**Crystals of three elements: formation energy and effective electron mass**

For this exercise, 19 crystals of three elements were calculated with r2SCAN+D4 in the unnamed code, and the table gives their formation energy and effective electron mass.

| crystal | formation energy (eV/atom) | electron mass (mₑ) |
|---|---|---|
| KBeN (Cmce) | −0.650 | 0.61 |
| B3PN2 (Cmc2_1) | −0.636 | 0.38 |
| LiAlS2 (P6_3/mmc) | −1.278 | 0.51 |
| Al2TeS2 (I4_1md) | −1.071 | 0.46 |
| In2SeS (P-6m2) | −0.708 | 0.16 |
| Cd5SeS4 (R3m) | −0.830 | 0.14 |
| H8SeC13 (P2/c) | 0.010 | 2.38 |
| Al4AsP3 (Amm2) | −0.699 | 0.31 |
| Na3LiH4 (Pm-3m) | −0.316 | 0.62 |
| BiSbSe3 (R3m) | −0.348 | 0.15 |
| Al5As2P3 (R3m) | −0.680 | 0.32 |
| AlIn3O6 (Cm) | −2.101 | 0.23 |
| GaAuS2 (I-42d) | −0.498 | 0.09 |
| K3SI (R3) | −1.436 | 0.39 |
| In4Se3S (Pm) | −0.691 | 0.14 |
| AlGaS3 (R3c) | −1.013 | 0.50 |
| K4Br3Cl (Im-3m) | −2.097 | 0.36 |
| Bi4SeS5 (Pm) | −0.479 | 0.22 |
| LaCuO2 (R-3m) | −2.513 | 0.74 |

Looking down the effective electron mass column, the largest value belongs to H8SeC13 (2.38 mₑ) and the smallest to GaAuS2 (0.09 mₑ). The formation energy does not follow the effective electron mass in any clear way for these crystals.